### Calculated minimum direct gaps of crystals of space group P-4m2 that contain arsenic

We calculated the minimum direct gaps of 10 crystals of space group P-4m2 that contain arsenic with HSE06 in VASP 6.6.1. The results are collected in the table. The crystal structures were relaxed beforehand with PBE. Unlike the other columns, the mean atomic mass requires no calculation beyond the formula.

| crystal | minimum direct gap (eV) | mean atomic mass (u) |
|---|---|---|
| In2AsP | 0.65 | 83.9 |
| GaInAs2 | 0.40 | 83.6 |
| In4AsP3 | 0.93 | 78.4 |
| GaIn3As2P2 | 0.75 | 78.2 |
| Al4Sb3As | 1.59 | 68.5 |
| GaAlAs2 | 1.70 | 61.6 |
| Ga2AsP | 1.70 | 61.3 |
| Ga4AsP3 | 2.11 | 55.8 |
| B2SbAs | 1.52 | 54.6 |
| Al2AsP | 2.18 | 40.0 |

In general, the mean atomic mass is lower where the minimum direct gap is larger. GaAlAs2 does not follow this tendency: its minimum direct gap is larger than that of B2SbAs (1.70 eV compared with 1.52 eV), yet its mean atomic mass is higher (61.6 u compared with 54.6 u). The series Al2AsP 2.18 eV, Ga2AsP 1.70 eV, In2AsP 0.65 eV differs in one element only, taken down its group, and the minimum direct gap decreases throughout. Among these crystals, the minimum direct gap is largest for Al2AsP, at 2.18 eV, and smallest for GaInAs2, at 0.40 eV.